**Maximum zone-centre phonon frequency without LO shift, Fermi velocity, formation energy and density of states near the Fermi level of crystals that contain titanium**

The maximum zone-centre phonon frequency without LO shift, Fermi velocity, formation energy and density of states near the Fermi level given here for 11 crystals that contain titanium are results of PBEsol calculations carried out with the unnamed plane-wave code.

| crystal | structure | max. phonon at Γ, no LO shift (cm⁻¹) | mean Fermi velocity (×10⁵ m/s) | formation energy (eV/atom) | DOS within 0.2 eV of the Fermi level (states/eV per atom) |
|---|---|---|---|---|---|
| TiCuPtW | P4mm | 262.2 | 2.17 | -0.17 | 1.01 |
| TiCrC2 | R-3m | 733.9 | 2.91 | -0.45 | 0.47 |
| TiGa2Ag | P-6m2 | 276.8 | 3.72 | -0.24 | 0.54 |
| TiAl2W | P4/mmm | 313.7 | 3.45 | -0.15 | 0.67 |
| TiTaMo2 | Cmm2 | 234.0 | 3.79 | -0.04 | 1.09 |
| TiAl2Rh | P-6m2 | 346.6 | 3.35 | -0.52 | 0.81 |
| TiAgPt2 | P-6m2 | 303.0 | 4.46 | -0.43 | 0.80 |
| TiNb2Re | P2/m | 256.9 | 4.01 | -0.17 | 1.02 |
| TiTaCu2 | Pmmm | 270.4 | 4.01 | 0.02 | 0.94 |
| TiNi2B | Heusler | 315.2 | 2.57 | -0.19 | 0.72 |
| Ti2AlRu | Heusler | 348.7 | 2.32 | -0.44 | 0.93 |

A formation energy of 0.02 eV/atom is calculated for TiTaCu2, the highest value in the table. The lowest, -0.52 eV/atom, belongs to TiAl2Rh. Where the formation energy is higher, the maximum zone-centre phonon frequency without LO shift is usually lower. This does not hold for TiAl2W and TiGa2Ag. The formation energy of TiAl2W is higher, -0.15 eV/atom against -0.24 eV/atom, while its maximum zone-centre phonon frequency without LO shift is higher, 313.7 cm⁻¹ against 276.8 cm⁻¹. A further exception is found for TiTaCu2 and TiNb2Re: the formation energy of TiTaCu2 is higher (0.02 eV/atom against -0.17 eV/atom), yet its maximum zone-centre phonon frequency without LO shift is higher than that of TiNb2Re (270.4 cm⁻¹ against 256.9 cm⁻¹). For the 3 crystals that contain aluminium, the formation energy averages -0.37 eV/atom. The remaining crystals average -0.21 eV/atom.